# Oxygen interstitials: defect formation energy, maximum gap near the Fermi level and maximum shift of a host atom

For each of 16 oxygen interstitials, the table gives defect formation energy, maximum gap near the Fermi level and maximum shift of a host atom. The values come from calculations with PBEsol, carried out in VASP 6.6.1.

```
crystal    crystal structure                                                                   defect  defect formation energy (eV)  max. gap near the Fermi level (eV)  max. shift of a host atom (Å)
SiO2                    C2/c                                         O interstitial, cell of 37 atoms                          1.96                               4.382                            0.7
BaTiO3                  P4mm  O interstitial, −1% biaxial strain in the (001) plane, cell of 31 atoms                          1.73                               1.733                            0.7
ZrHfO4                I4_1/a                                         O interstitial, cell of 25 atoms                          1.88                               4.013                            0.7
Al2Ru                   Fddd                                         O interstitial, cell of 25 atoms                         -0.51                               0.366                            0.3
MgAlInO4                Imma                                         O interstitial, cell of 29 atoms                          1.05                               2.506                            0.8
Mg3P2                  P-3m1                                         O interstitial, cell of 31 atoms                         -2.54                               1.207                            0.6
KNbO3                    R3m                                         O interstitial, cell of 36 atoms                          1.40                               1.775                            0.7
Al2InN3                 P3m1                                         O interstitial, cell of 37 atoms                          0.28                               0.707                            0.7
BaTi2PbO6               Pmm2                                         O interstitial, cell of 31 atoms                          1.45                               1.547                            0.5
CdZnS2                 P-4m2                                         O interstitial, cell of 33 atoms                         -0.07                               1.254                            0.6
GaP              zinc blende                                         O interstitial, cell of 33 atoms                         -1.25                               1.279                            0.5
KMgF3       cubic perovskite                                         O interstitial, cell of 41 atoms                          3.43                               3.333                            1.1
Si                      R-3m  O interstitial, −2% biaxial strain in the (111) plane, cell of 33 atoms                         -2.62                               0.402                            0.4
K2ZrO3                  Pnma                                         O interstitial, cell of 25 atoms                          0.06                               3.569                            0.4
PbTe               rock salt                                         O interstitial, cell of 33 atoms                         -0.62                               0.471                            0.7
NaZnAs                P4/nmm                                         O interstitial, cell of 25 atoms                         -1.63                               0.455                            0.6
```

Of all entries, the O interstitial in SiO2 has the largest maximum gap near the Fermi level, 4.382 eV, and the O interstitial in Al2Ru the smallest maximum gap near the Fermi level, 0.366 eV. The table shows a tendency for the maximum gap near the Fermi level to be larger in crystals whose defect formation energy is higher. Against the trend, the O interstitial in BaTiO3, although its defect formation energy (1.73 eV) is higher than that of the O interstitial in K2ZrO3 (0.06 eV), has a maximum gap near the Fermi level of 1.733 eV, which is smaller than the 3.569 eV of the O interstitial in K2ZrO3. Mean maximum gap near the Fermi level: 2.789 eV for the 7 crystals that contain oxygen, 1.053 eV for the rest. All defects are in the neutral charge state, and their energies are given for exchange of atoms with the pure elements.